# A survey of volume per atom and band gap in crystals of space group Fm-3m that contain nitrogen

For 11 crystals of space group Fm-3m that contain nitrogen, the volume per atom and band gap were calculated with PBE, using VASP. The results are collected in the table that follows.

```
crystal,volume per atom (Å³),band gap (eV)
Sr6BiAsN2,28.0,0.365
Cs2CdFeC6N6,19.8,4.043
Sr6BiPN2,27.7,0.406
Sc6In2CN,18.4,0.000
Zr8C7N,13.0,0.000
Sr6BiSbN2,28.7,0.265
Zr8CN7,12.3,0.000
ZrHf6TiN8,11.5,0.000
Cs2CdFeGe6N6,30.9,1.526
Cs2CdFeSi6N6,28.3,1.710
Ga8PN7,10.8,0.000
```

In the series Cs2CdFeC6N6 4.043 eV, Cs2CdFeSi6N6 1.710 eV, Cs2CdFeGe6N6 1.526 eV, only one element changes, moving down a group of the periodic table, and the band gap falls at every step. Read row by row, the table suggests that the volume per atom mostly follows the band gap upward.

The tendency does not hold everywhere. For Cs2CdFeC6N6, the band gap is 4.043 eV, above the 0.265 eV of Sr6BiSbN2, but the volume per atom of Cs2CdFeC6N6, 19.8 Å³, is smaller than that of Sr6BiSbN2, 28.7 Å³. Separating out the 3 crystals that contain cadmium gives an average band gap of 2.426 eV for this group and 0.130 eV for all others. The band gaps given by PBE generally fall below the measured ones.